Computed density of states near the Fermi level and density for a set of crystals of space group I4/mmm

Listed: density of states near the Fermi level and density of 14 crystals of space group I4/mmm. All values were calculated with LAK in VASP.

```
crystal   DOS within 0.2 eV of the Fermi level (states/eV per atom)  density (g/cm³)
HfPt2                                                         0.447             17.7
Pt2Ge                                                         0.256             14.9
AlAu2                                                         0.217             13.5
Hf2Cu                                                         0.416             12.0
TaNbRu2                                                       1.012             12.0
TaNi3                                                         0.388             11.8
Hf3Ti2N5                                                      0.389             10.5
WSi2                                                          0.063              9.8
Al3W2                                                         0.384              9.6
HfTi2N3                                                       0.376              8.3
LaRu2Si2                                                      0.413              7.2
YPd2Si2                                                       0.465              6.8
HfAl3                                                         0.290              6.2
SrAg2Si2                                                      0.289              5.6
```

Density: maximum for HfPt2 (17.7 g/cm³), minimum for SrAg2Si2 (5.6 g/cm³). The density of states near the Fermi level is of no clear help in judging the density for these crystals.